### Bulk modulus, lattice parameter a, Drude plasma energy and product of resistivity and mean free path of crystals with the fcc structure

For 10 crystals with the fcc structure, the bulk modulus, lattice parameter a, Drude plasma energy and product of resistivity and mean free path were calculated with LDA in VASP and collected in the table below.

| crystal | bulk modulus (GPa) | a (Å) | Drude plasma energy (eV) | resistivity × mean free path (×10⁻¹⁶ Ω m²) |
|---|---|---|---|---|
| Li | 15 | 4.250 | 6.68 | 9.13 |
| Al | 84 | 3.990 | 12.55 | 4.95 |
| Ti | 121 | 3.999 | 6.39 | 4.93 |
| Ag | 139 | 4.003 | 9.37 | 8.15 |
| Cu | 187 | 3.526 | 9.32 | 6.38 |
| Au | 195 | 4.054 | 9.03 | 8.24 |
| Ni | 252 | 3.425 | 7.26 | 3.75 |
| Pt | 307 | 3.902 | 9.03 | 3.41 |
| Rh | 318 | 3.757 | 10.44 | 3.18 |
| Ir | 406 | 3.824 | 10.78 | 3.68 |

At the two ends of the range of lattice parameter a stood Li with 4.250 Å and Ni with 3.425 Å. Where the product of resistivity and mean free path was larger, the lattice parameter a was mostly larger too. Cu and Pt did not fit this. The product of resistivity and mean free path of Cu was larger (6.38 ×10⁻¹⁶ Ω m² against 3.41 ×10⁻¹⁶ Ω m²), but its lattice parameter a, 3.526 Å, was smaller than the 3.902 Å of Pt.